## Density, formation energy and band gap of crystals that contain phosphorus

Below are 17 crystals that contain phosphorus with their density, formation energy and band gap, each calculated with PBE using Quantum ESPRESSO.

```
crystal    structure  density (g/cm³)  formation energy (eV/atom)  band gap (eV)
LaPbP          P-6m2              7.6                      −0.515          0.000
ScRuP          P-62m              6.5                      −1.200          0.000
GaIn4As4P       I4mm              6.4                      −0.017          0.000
CuSnPF        P4/mmm              5.4                      −0.662          0.000
In2SbP          P3m1              5.1                      −0.115          0.000
In2AsP         P-4m2              5.0                      −0.233          0.000
CuPSe2           R3m              4.7                       0.022          0.000
GaIn2P3         P3m1              4.4                      −0.273          0.417
Ba3ZnP2Te     P4/mmm              4.3                      −1.119          0.307
CaPbPI          Pmm2              4.0                      −0.681          0.000
CsScPBr          R3m              4.0                      −1.257          1.811
NaSrIn3P4      P-43m              3.8                      −0.309          0.286
K4Ag2AsP        Amm2              3.3                      −0.386          1.188
Al3BAs2P2       Pmm2              3.2                      −0.301          0.704
Sc2BeP2Se      P-6m2              3.0                      −0.914          0.527
Al3BP4         P-43m              2.4                      −0.424          1.047
LiBeP         P4/nmm              2.0                      −0.603          1.156
```

Crystals with a larger band gap mostly have a lower density. One exception: CsScPBr has a larger band gap than Sc2BeP2Se (1.811 eV against 0.527 eV), while its density is higher (4.0 g/cm³ against 3.0 g/cm³). LaPbP has the highest density in the table (7.6 g/cm³), and LiBeP has the lowest (2.0 g/cm³). That a crystal appears here does not mean it can be made. Some exist only on paper, and these calculations do not decide the question.